**Results for electron affinity, band gap and ionisation energy of films that contain tellurium**

For 8 films that contain tellurium, the electron affinity, band gap and ionisation energy were calculated with RPBE in VASP 6.6.1, and the results are collected in the following table. All calculations were performed on structures that had been relaxed with PBE beforehand.

```
crystal               crystal structure                    film  electron affinity (eV)  band gap (eV)  ionisation energy (eV)
Cd2TeSe(11-20)                     P3m1                   4.5 Å                   3.438          2.200                     5.6
CdTe(110)                   zinc blende                   4.7 Å                   3.317          2.007                     5.3
PbTe(001)                     rock salt                   6.6 Å                   3.150          1.315                     4.5
ZnCdHgTe3(010)                        –  9 Å, Te at the surface                   3.925          1.130                     5.1
Pb2TeSe(11-20)                     R-3m                   9.0 Å                   3.602          1.108                     4.7
Na2Bi2TeS3(010)                      Cm                  10.4 Å                   3.617          1.013                     4.6
Zn2Cd2Hg2Te3Se3(010)                  –  9 Å, Se at the surface                   4.402          0.886                     5.3
GeTe(11-20)                         R3m                  16.9 Å                   3.969          0.675                     4.6
```

The values of the electron affinity extend from 3.150 eV, obtained for PbTe(001), up to 4.402 eV, obtained for Zn2Cd2Hg2Te3Se3(010). Crystals with a larger band gap tend to have a smaller electron affinity. An exception is provided by Cd2TeSe(11-20) and PbTe(001). The band gap is larger for Cd2TeSe(11-20), at 2.200 eV compared with 1.315 eV, yet the electron affinity of Cd2TeSe(11-20) is larger, at 3.438 eV compared with 3.150 eV.